We consider 13 point defects in crystals that contain nitrogen. Their maximum shift of a host atom and density of states near the Fermi level were computed in the unnamed code at the r2SCAN+D3(BJ) level and are listed below.

```
crystal   crystal structure                                               defect  max. shift of a host atom (Å)  DOS within 0.4 eV of the Fermi level (states/eV per atom)
NbMoN2                P-6m2                         Nb vacancy, cell of 47 atoms                          0.080                                                        0.4
Nb2WCN2                P3m1   Nb vacancy (next to 3 C and 3 N), cell of 23 atoms                          0.124                                                        0.2
ZrTiInN               P-6m2                  In-on-Ti antisite, cell of 32 atoms                          0.122                                                        0.4
Ti3CN2                P-3m1                          N vacancy, cell of 23 atoms                          0.063                                                        0.4
WN                 wurtzite                          W vacancy, cell of 35 atoms                          0.278                                                        0.5
Sc5N4                  R-3m           Sc vacancy (site 3 of 3), cell of 35 atoms                          0.145                                                        0.2
ZrTi4N5                C2/m           Ti vacancy (site 1 of 2), cell of 29 atoms                          0.143                                                        0.3
Ta2CN                  P3m1                          C vacancy, cell of 35 atoms                          0.540                                                        0.4
Nb3CN2                P-6m2                          C vacancy, cell of 23 atoms                          0.032                                                        0.3
Hf3CN2               I4/mmm                     O interstitial, cell of 31 atoms                          0.282                                                        0.2
ZrTi2N3              I4/mmm  N vacancy (next to 2 Ti and 4 Zr), cell of 29 atoms                          0.059                                                        0.4
Nb5C2N3                  Cm                     C interstitial, cell of 31 atoms                          0.157                                                        0.3
TaNb3VN5               P3m1            N vacancy (site 4 of 5), cell of 39 atoms                          0.023                                                        0.2
```

The table gives no sign of a clear link between the density of states near the Fermi level and the maximum shift of a host atom.